For 7 crystals that contain magnesium, we calculate the density, degree of spin polarisation near the Fermi level, mean nearest-neighbour distance and maximum atomic spin moment with LDA, running the calculations in SIESTA 5.4.2, and collect the results in the table below.

```json
[
  {"crystal": "MgCd2NiO4", "structure": "P3m1", "density (g/cm³)": 5.9, "degree of spin polarisation (%)": 66.4, "mean nearest-neighbour distance (Å)": 2.0048, "max. spin moment of an atom (μB)": 1.5},
  {"crystal": "MgCd2CoO4", "structure": "P3m1", "density (g/cm³)": 5.8, "degree of spin polarisation (%)": 83.4, "mean nearest-neighbour distance (Å)": 2.0055, "max. spin moment of an atom (μB)": 2.5},
  {"crystal": "MgCo3O4", "structure": "P4/mmm", "density (g/cm³)": 6.3, "degree of spin polarisation (%)": 72.0, "mean nearest-neighbour distance (Å)": 2.0385, "max. spin moment of an atom (μB)": 2.4},
  {"crystal": "MgCrO2", "structure": "R-3m", "density (g/cm³)": 5.1, "degree of spin polarisation (%)": 31.8, "mean nearest-neighbour distance (Å)": 2.0591, "max. spin moment of an atom (μB)": 2.0},
  {"crystal": "MgCoO2", "structure": "R-3m", "density (g/cm³)": 5.4, "degree of spin polarisation (%)": 100.0, "mean nearest-neighbour distance (Å)": 2.0640, "max. spin moment of an atom (μB)": 2.5},
  {"crystal": "MgCrPBr", "structure": "Pmm2", "density (g/cm³)": 3.3, "degree of spin polarisation (%)": 99.7, "mean nearest-neighbour distance (Å)": 2.4118, "max. spin moment of an atom (μB)": 3.6},
  {"crystal": "MgCrPCl", "structure": "R3m", "density (g/cm³)": 3.3, "degree of spin polarisation (%)": 61.6, "mean nearest-neighbour distance (Å)": 2.4789, "max. spin moment of an atom (μB)": 3.8}
]
```

Where the mean nearest-neighbour distance is larger, the maximum atomic spin moment tends to be larger too. With a mean nearest-neighbour distance of 2.0591 Å, MgCrO2 outranks MgCd2CoO4 at 2.0055 Å. Its maximum atomic spin moment, however, comes out smaller: 2.0 μB for MgCrO2 against 2.5 μB for MgCd2CoO4. MgCd2NiO4 and MgCd2CoO4 have nearly the same mean nearest-neighbour distance, 2.0048 Å and 2.0055 Å, but clearly different maximum atomic spin moments, 1.5 μB and 2.5 μB.